**Table of density and minimum direct gap for crystals of two elements**

The table below holds density and minimum direct gap for 11 crystals of two elements. All values were calculated with LDA using SIESTA.

| crystal | structure | density (g/cm³) | minimum direct gap (eV) |
|---|---|---|---|
| ZnSb | Pbca | 6.797 | 0.50 |
| CuI | P4/nmm | 6.469 | 1.75 |
| RuS2 | Pa-3 | 6.342 | 0.66 |
| CdS | NiAs type | 6.115 | 0.72 |
| GeO2 | I4_1/amd | 5.539 | 2.73 |
| SiSn | P-6m2 | 4.585 | 0.24 |
| TiO2 | Pbca | 4.245 | 2.24 |
| TiO2 | C2/m | 3.828 | 2.99 |
| K2Te | antifluorite | 2.741 | 2.31 |
| CaCl2 | fluorite | 2.673 | 4.73 |
| CO2 | P6_3/mmc | 2.330 | 4.80 |

Where the density is higher, the minimum direct gap is mostly smaller. CuI vs SiSn: the density of CuI is higher (6.469 g/cm³ vs 4.585 g/cm³), its minimum direct gap larger (1.75 eV vs 0.24 eV). Contrary to the trend. GeO2 and TiO2 (Pbca) also go against the trend: GeO2 has the higher density (5.539 g/cm³ vs. 4.245 g/cm³), but its minimum direct gap is larger (2.73 eV vs. 2.24 eV). Of all entries, ZnSb has the highest density and CO2 the lowest (6.797 g/cm³ and 2.330 g/cm³).